Mean nearest-neighbour distance and ionisation energy of sheets that contain zinc

Logged here are 6 sheets that contain zinc with their mean nearest-neighbour distance and ionisation energy, computed at the LDA level using GPAW.

```
crystal   mean nearest-neighbour distance (Å)  ionisation energy (eV)
ZnCd3I8                                  2.87                   6.266
ZnI2                                     2.78                   6.099
ZnCd3Br8                                 2.66                   7.183
ZnCd3Cl8                                 2.51                   7.903
ZnCd2Cl6                                 2.46                   7.909
ZnCd3F8                                  2.12                   8.757
```

The largest mean nearest-neighbour distance in the table belongs to ZnCd3I8 (2.87 Å), and the smallest to ZnCd3F8 (2.12 Å). By and large, the ionisation energy falls as the mean nearest-neighbour distance rises. Crystals whose mean nearest-neighbour distance is larger tend to have an ionisation energy that is lower. Compare ZnCd3I8 and ZnI2. Although ZnCd3I8 has the larger mean nearest-neighbour distance (2.87 Å, with 2.78 Å for ZnI2), its ionisation energy is higher, at 6.266 eV against 6.099 eV.